### Calculated density of states near the Fermi level, volume per atom and density of crystals that contain nitrogen

The values in the table below are the density of states near the Fermi level, volume per atom and density of 14 crystals that contain nitrogen, calculated with r2SCAN using VASP. The mean atomic mass is listed only for reference, since it follows from the formula rather than from the calculations.

```
crystal     structure  DOS within 0.2 eV of the Fermi level (states/eV per atom)  volume per atom (Å³)  mean atomic mass (u)  density (g/cm³)
Ta2Mo2CN3        P3m1                                                        0.3                10.572                 75.98            11.93
TaAlN2          P-3m1                                                        0.2                 9.623                 58.99            10.18
GaBiN2           R-3m                                                        0.1                13.005                 76.68             9.79
TaNb4N5          R-3m                                                        0.5                10.731                 62.26             9.63
NbMo3N4          P2/m                                                        0.5                10.200                 54.60             8.89
ZrNbMo2N4      P4/mmm                                                        0.6                10.766                 54.01             8.33
TiNb2N3         P-3m1                                                        0.4                10.331                 45.95             7.39
ZrTiNb2N4         R3m                                                        0.4                10.762                 47.62             7.35
Zr2TiMoN4        P2/m                                                        0.3                10.927                 47.79             7.26
Ti3Nb2N5         Immm                                                        0.4                10.023                 39.94             6.62
Ti2NbVN4         Pmmm                                                        0.6                 9.644                 36.95             6.36
AlIn4As3N2         Cm                                                        0.1                21.869                 73.90             5.61
Ti4VC2N3          R3m                                                        0.4                 9.563                 30.85             5.36
ScTi2N3          Immm                                                        0.3                10.083                 30.45             5.02
```

Of all the crystals in the table, Ta2Mo2CN3 has the highest density, at 11.93 g/cm³, while ScTi2N3 has the lowest, at 5.02 g/cm³. The density follows the mean atomic mass fairly well, in the sense that crystals whose mean atomic mass is higher mostly have a higher density too. Not every pair fits, though. AlIn4As3N2 has a mean atomic mass of 73.90 u and TiNb2N3 one of 45.95 u, so AlIn4As3N2 is the one with the higher mean atomic mass, and still its density of 5.61 g/cm³ is lower than the 7.39 g/cm³ of TiNb2N3. You might expect AlIn4As3N2 to be denser than TiNb2N3, given its heavier atoms. It is less dense because those atoms take up more room, 21.869 Å³ per atom against 10.331 Å³. As density is the mean atomic mass divided by the volume per atom, the volume difference outweighs the mass difference. The mean density is 10.58 g/cm³ for the 3 crystals that contain tantalum and 7.09 g/cm³ for all the others.